# Survey of minimum direct gaps across crystals of space group Pmm2

We consider 6 crystals of space group Pmm2. Their minimum direct gaps were computed in SIESTA 5.4.2 at the vdW-DF level and are listed below. A prior relaxation with PBE provided the crystal structures. The mean atomic mass in the table was not computed. It is fixed by the chemical formula.

| crystal | mean atomic mass (u) | minimum direct gap (eV) |
|---|---|---|
| ZrTi2Pb3O9 | 63.50 | 2.44 |
| Ba3HfTi2O9 | 55.35 | 2.59 |
| NaAgGeO3 | 41.91 | 0.75 |
| Li2AsH2Cl | 21.04 | 0.57 |
| LiAgGeO3 | 39.24 | 1.18 |
| ZrSn2Pb3O9 | 72.95 | 1.68 |

Crystals with a larger minimum direct gap tend to have a higher mean atomic mass as well. The rule is not strict. Compare Ba3HfTi2O9 and ZrSn2Pb3O9. The minimum direct gap of Ba3HfTi2O9 is larger, at 2.59 eV against 1.68 eV. Yet its mean atomic mass is lower: 55.35 u against 72.95 u.